This table holds the electron affinity, minimum direct gap and ionisation energy of 10 films that contain oxygen. The numbers come from r2SCAN calculations run in VASP 6.6.1. We did not relax the structures with the same method. The relaxation was done before, with PBEsol.

\begin{tabular}{lrrrrr}
\hline
crystal & crystal structure & film & electron affinity (eV) & minimum direct gap (eV) & ionisation energy (eV) \\
\hline
TiO2(100) & Pbcn & 9.1 Å & 5.35 & 2.83 & 8.2 \\
Rh2O3(0001) & R-3c & 4.6 Å & 4.72 & 0.41 & 5.0 \\
KLaTiO4(100) & P4/nmm & 5.7 Å & 1.74 & 2.93 & 4.5 \\
ZrHfO4(010) & P2\_1/m & 7.1 Å & 2.04 & 4.11 & 6.1 \\
SiO2(100) & Pna2\_1 & 10.2 Å & 4.32 & 2.85 & 7.2 \\
MgZn3O4(010) & Cm & 8.1 Å & 3.90 & 2.18 & 6.1 \\
SrO(110) & rock salt & 9.1 Å & 1.08 & 2.06 & 3.1 \\
Mg2ZnO3(001) & I4/mmm & 12.7 Å & 1.86 & 3.85 & 4.7 \\
Ti3Ta2O10(001) & – & 7 Å, Ta at the surface & 3.31 & 0.38 & 3.6 \\
MgGeO3(100) & C2/m & 6.2 Å & 4.05 & 4.31 & 8.3 \\
\hline
\end{tabular}

The electron affinity spans from 1.08 eV for SrO(110) to 5.35 eV for TiO2(100). Crystals with a larger electron affinity tend to have a higher ionisation energy as well. The trend is not strict. For Rh2O3(0001) the electron affinity is 4.72 eV, for MgGeO3(100) it is 4.05 eV. So Rh2O3(0001) has the larger electron affinity. But the ionisation energy of Rh2O3(0001) (5.0 eV) is lower than that of MgGeO3(100) (8.3 eV).